Formation energy and band gap of crystals that contain oxygen

This table presents the formation energy and band gap of 14 crystals that contain oxygen. The values were computed with PBEsol using VASP.

\begin{tabular}{lrrr}
\hline
crystal & structure & formation energy (eV/atom) & band gap (eV) \\
\hline
Au2PdPbO4 & I-4m2 & -0.18 & 0.00 \\
CdPbO3 & cubic perovskite & -0.50 & 0.00 \\
Cu2HgSnO4 & I-42m & -0.68 & 0.00 \\
ZnNi2O4 & Imma & -1.05 & 0.00 \\
Al2CO & R-3m & -1.32 & 0.60 \\
InBiO3 & Cm & -1.41 & 2.16 \\
Na2Cu2WO6 & C2/m & -1.49 & 0.66 \\
RbLaPb2O6 & P4/mmm & -1.68 & 0.00 \\
AlGaCu2O4 & P-31m & -1.78 & 1.47 \\
Ba2LuCu3O7 & Pmmm & -1.92 & 0.00 \\
HfSi2Ge2Sn3O16 & C2 & -2.20 & 2.04 \\
HfTiPb2O6 & P2\_1/c & -2.52 & 1.34 \\
Sr3TiO5 & I4/mcm & -3.04 & 2.98 \\
Zr2Hf2TiO10 & R-3m & -3.43 & 2.02 \\
\hline
\end{tabular}

At the upper end of the range of formation energies stands Au2PdPbO4 with -0.18 eV/atom, and at the lower end Zr2Hf2TiO10 with -3.43 eV/atom. As a rule, those crystals whose formation energy is higher have a band gap that is smaller. Not every crystal fits. InBiO3 has a higher formation energy than Ba2LuCu3O7 (-1.41 eV/atom against -1.92 eV/atom), but a larger band gap (2.16 eV against 0.00 eV). Al2CO and RbLaPb2O6 also run against the tendency: the formation energy is higher for Al2CO, at -1.32 eV/atom compared with -1.68 eV/atom, while the band gap of Al2CO, 0.60 eV, is larger than that of RbLaPb2O6, 0.00 eV. The 3 crystals that contain titanium have a mean formation energy of -3.00 eV/atom, compared with -1.29 eV/atom for the others.

Not every crystal considered here is necessarily one that can be made, because calculations of this kind do not show this, and some exist only on paper.